The following table contains calculated values of the lattice parameter c and volume per atom for 8 crystals of space group R-3c. The calculations were performed in UPET 0.3.1 with PET-OMAD-S+D3(BJ).

```
crystal	c (Å)	volume per atom (Å³)
Al2O3	12.95	8.4
LaGaO3	13.32	11.7
Ga2O3	13.37	9.6
Rh2O3	13.73	10.3
In2O3	14.42	12.6
Y2O3	14.82	14.0
NaNO3	16.11	12.1
In2S3	17.42	21.4
```

The lattice parameter c ranges from 12.95 Å for Al2O3 to 17.42 Å for In2S3. In general, crystals with a larger volume per atom also have a larger lattice parameter c, although the relation is not strict. The tendency is not followed by LaGaO3 and Ga2O3. Here LaGaO3 has the larger volume per atom, 11.7 Å³ compared with 9.6 Å³, while its lattice parameter c of 13.32 Å is smaller than the value of 13.37 Å for Ga2O3.